Listing of minimum direct gaps for crystals of space group Pmm2 that contain antimony

Runs with HSE06 in VASP give the minimum direct gaps of 11 crystals of space group Pmm2 that contain antimony shown below. The geometries are those relaxed beforehand with PBEsol. The formula alone fixes the mean atomic mass, so no calculation enters that column. The calculations say nothing about whether all these crystals can be made, and some of them are known only on paper.

```
crystal      mean atomic mass (u)  minimum direct gap (eV)
AlGaIn2Sb4                  101.7                     0.88
AlGaInSb3                    96.1                     0.95
Al2GaInSb4                   90.7                     1.29
AlIn3SbAs3                   89.7                     0.80
ScAl2InSb4                   87.6                     1.55
Al3InSb2As2                  73.6                     1.15
AlInSbP                      73.6                     0.93
AlIn3SbP3                    73.3                     1.31
Ga4SbAs2P                    72.7                     1.12
NbPb2SbO6                    72.5                     1.89
Sr2NbSbO6                    48.6                     1.91
```

A higher mean atomic mass mostly comes with a smaller minimum direct gap. Exceptions exist, among them ScAl2InSb4 and Ga4SbAs2P. The mean atomic mass of ScAl2InSb4 is higher (87.6 u versus 72.7 u), while its minimum direct gap is larger (1.55 eV versus 1.12 eV). Another case: Al2GaInSb4 shows a higher mean atomic mass than AlInSbP does (90.7 u and 73.6 u), and still its minimum direct gap, at 1.29 eV, is larger than the 0.93 eV of AlInSbP. The minimum direct gap is largest for Sr2NbSbO6, at 1.91 eV, and smallest for AlIn3SbAs3, at 0.80 eV.